# Minimum optical phonon frequency, elastic constant C13, elastic constant C11 and Young's modulus of crystals that contain tungsten

Here we have calculated the minimum optical phonon frequency, elastic constant C13, elastic constant C11 and Young's modulus for 15 crystals that contain tungsten, using PBE as the method and VASP as the program, and collected the results in a table.

| crystal | structure | min. optical phonon at Γ (cm⁻¹) | C13 (GPa) | C11 (GPa) | Young's modulus (GPa) |
|---|---|---|---|---|---|
| WSi2 | I4/mmm | 252.25 | 92.8 | 422 | 440.9 |
| TiWSi2 | P-6m2 | 157.88 | 145.2 | 221 | 210.8 |
| TaWMoN3 | R3 | 154.12 | 217.2 | 610 | 471.9 |
| WSi2 | P6_222 | 150.45 | 143.1 | 423 | 361.9 |
| WMoSb2 | P-6m2 | 137.81 | 137.4 | 191 | 187.5 |
| RhW | P4/mmm | 134.16 | 192.2 | 601 | 398.9 |
| WMoSi2Ge2 | P4mm | 131.10 | 88.2 | 358 | 367.2 |
| ZrWN | P3m1 | 127.71 | 167.7 | 398 | 299.7 |
| WSiAs | P4/nmm | 110.97 | 121.9 | 227 | 205.4 |
| WMoN2 | P3m1 | 94.56 | 233.1 | 348 | 205.3 |
| WSn2 | P6_222 | 73.61 | 91.5 | 215 | 169.0 |
| Cu5W | P6_322 | 51.13 | 107.7 | 255 | 127.0 |
| HfWTe8 | P422 | 48.63 | 9.4 | 78 | 51.7 |
| WO3 | P4/nmm | -162.49 | 83.6 | 333 | 228.2 |
| W3MoO12 | R-3 | -326.76 | 127.8 | 319 | 282.1 |

If we sort the table by elastic constant C11, TaWMoN3 comes out on top with 610 GPa, and HfWTe8 sits at the bottom with 78 GPa. There is a clear trend between the Young's modulus and the elastic constant C11. On the whole, the crystals with a higher Young's modulus also show a higher elastic constant C11. Not every pair follows the trend, however. TiWSi2 has a higher Young's modulus than WMoN2, with 210.8 GPa compared with 205.3 GPa, but its elastic constant C11 of 221 GPa is lower than the 348 GPa of WMoN2.

Here is a point that often confuses beginners. When a table of phonon frequencies shows a negative number, it is reporting an imaginary frequency, and an imaginary frequency means that the structure is not stable in the form shown.